### A table of crystals of space group P-6m2 with their mean nearest-neighbour distance, Fermi velocity and density

We consider 11 crystals of space group P-6m2. Their mean nearest-neighbour distance, Fermi velocity and density, given in the table, are results of PBEsol calculations carried out in VASP 6.6.1. The mean atomic mass is given for reference. It is determined by the formula rather than by the calculations.

\begin{tabular}{lrrrr}
\hline
crystal & mean nearest-neighbour distance (Å) & mean atomic mass (u) & mean Fermi velocity (×10⁵ m/s) & density (g/cm³) \\
\hline
VWC2 & 2.04 & 64.7 & 4.74 & 9.58 \\
MnZnO2 & 2.05 & 38.1 & 3.33 & 5.30 \\
HfAlC2 & 2.14 & 57.4 & 4.15 & 7.26 \\
Co2BiP & 2.37 & 89.5 & 4.54 & 9.97 \\
TaVSi2 & 2.42 & 72.0 & 2.83 & 6.22 \\
Ni3Cu & 2.45 & 59.9 & 2.10 & 9.37 \\
GaIr2Pb & 2.61 & 165.3 & 4.45 & 14.84 \\
Al3Cu & 2.64 & 36.1 & 10.12 & 4.05 \\
LaGaHg & 2.91 & 136.4 & 4.12 & 9.33 \\
Sn2TeSe & 3.05 & 111.0 & 6.50 & 6.36 \\
BaLu2Hf & 3.24 & 166.4 & 2.95 & 9.32 \\
\hline
\end{tabular}

The Fermi velocity is highest for Al3Cu, which reaches 10.12 ×10⁵ m/s, and lowest for Ni3Cu, which has 2.10 ×10⁵ m/s. For these crystals, knowing the mean atomic mass tells us little about the Fermi velocity.